Listed below are the density, density of states near the Fermi level, mean nearest-neighbour distance and formation energy of 8 crystals that contain tellurium. None of the values is taken from experiment: each was calculated with r2SCAN+rVV10, with VASP used for the runs.

| crystal | density (g/cm³) | DOS within 0.2 eV of the Fermi level (states/eV per atom) | mean nearest-neighbour distance (Å) | formation energy (eV/atom) |
|---|---|---|---|---|
| ReMoTe2S2 (P3m1) | 7.873 | 0.479 | 2.51 | -0.347 |
| Re2TeSe3 (P3m1) | 9.287 | 0.976 | 2.54 | -0.038 |
| ReMoTe3S (P3m1) | 8.097 | 0.457 | 2.61 | -0.173 |
| NbTeS (P-6m2) | 6.021 | 1.105 | 2.65 | -0.829 |
| MnTe2 (P6_3mc) | 6.417 | 0.429 | 2.71 | -0.408 |
| PtMoTe4 (P-6m2) | 8.519 | 0.439 | 2.72 | -0.166 |
| LiGaTe2 (P3m1) | 5.177 | 0.140 | 2.75 | -0.503 |
| Cd2TeSe (P4/mmm) | 7.075 | 0.211 | 2.93 | -0.480 |

At one end of the range lies Cd2TeSe, whose mean nearest-neighbour distance of 2.93 Å is the largest in the table. At the other end lies ReMoTe2S2, with 2.51 Å. As a rule, though not without exceptions, the density of states near the Fermi level is lower for those crystals whose mean nearest-neighbour distance is larger. The trend does not hold for NbTeS and ReMoTe2S2: although NbTeS has the larger mean nearest-neighbour distance of the two (2.65 Å against 2.51 Å), its density of states near the Fermi level of 1.105 states/eV per atom is higher than the 0.479 states/eV per atom of ReMoTe2S2.